**Table of density of states near the Fermi level and substitution energy for bismuth-doped crystals**

Each of the 11 bismuth-doped crystals in the table was calculated with PBE+D3(BJ) in GPAW 26.7.0, and the rows give the resulting density of states near the Fermi level and substitution energy.

```
crystal	crystal structure	defect	DOS within 0.4 eV of the Fermi level (states/eV per atom)	substitution energy (eV)
Pt3Te2Se3S	P3m1	Bi-doped, cell of 36 atoms	0.34	0.31
Hf2SnTe6	P-3m1	Bi-doped, cell of 36 atoms	0.39	0.36
TaMo3Te2S6	P-6m2	Bi-doped, cell of 36 atoms	0.28	0.87
TaSn2Se6	P-3m1	Bi-doped, cell of 36 atoms	0.32	1.03
ZrHf2TeSe5	P3m1	Bi-doped, cell of 36 atoms	0.22	1.35
TaNbSe3S	P3m1	Bi-doped, cell of 36 atoms	0.63	1.51
TiMoS4	P-6m2	Bi-doped, cell of 24 atoms	0.30	1.68
NbSnSe2S2	P3m1	Bi-doped, cell of 24 atoms	0.37	1.96
HfTiSe2S2	Pm	Bi-doped, cell of 24 atoms	0.41	2.08
TiSe2	CdI2 type	Bi-doped, cell of 27 atoms	0.35	3.63
NbMoS4	P-6m2	Bi-doped, cell of 24 atoms	0.23	5.12
```

The highest density of states near the Fermi level in this set belongs to Bi-doped TaNbSe3S (0.63 states/eV per atom) and the lowest to Bi-doped ZrHf2TeSe5 (0.22 states/eV per atom). Sorting by density of states near the Fermi level does not put the substitution energy values into any recognisable order. For the 3 crystals that contain molybdenum, the density of states near the Fermi level averages 0.27 states/eV per atom. The others average 0.38 states/eV per atom.

The energies listed are for neutral defects, where atoms are exchanged with the pure elements.